The table below gives the volume per atom, formation energy and density of 10 crystals that contain antimony, calculated with PBEsol in VASP 6.6.1.

```
crystal	structure	volume per atom (Å³)	formation energy (eV/atom)	density (g/cm³)
AlPb2SbO6	P4/mmm	12.1	-1.750	9.039
Zr10AlGaSb6	P-31m	20.6	-0.823	7.796
Na9SbP2	Immm	22.4	-0.316	2.414
CeAgSb2	P4/nmm	24.1	-0.666	8.473
Ag5Bi3Sb4	Pmm2	24.2	0.123	9.435
BiSbS3	C2	24.4	-0.256	5.822
Al6Sb3AsP2	P31m	25.0	-0.247	3.669
Sb2PIO	P4/nmm	25.5	-0.541	5.429
SnSb	P4/mmm	28.3	-0.013	7.056
In3SbAs2	Cm	30.3	-0.138	5.627
```

As a rule, the crystals with a larger volume per atom also have a higher formation energy, though the rule is not strict. A counterexample is Sb2PIO, which has a larger volume per atom than Ag5Bi3Sb4 (25.5 Å³ against 24.2 Å³) and still a formation energy that is lower (-0.541 eV/atom against 0.123 eV/atom).

Of all the crystals listed, In3SbAs2 has the largest volume per atom (30.3 Å³) and AlPb2SbO6 the smallest (12.1 Å³). With 24.1 Å³ and 24.2 Å³, CeAgSb2 and Ag5Bi3Sb4 are almost equal in volume per atom, yet the formation energy is -0.666 eV/atom for CeAgSb2 and 0.123 eV/atom for Ag5Bi3Sb4.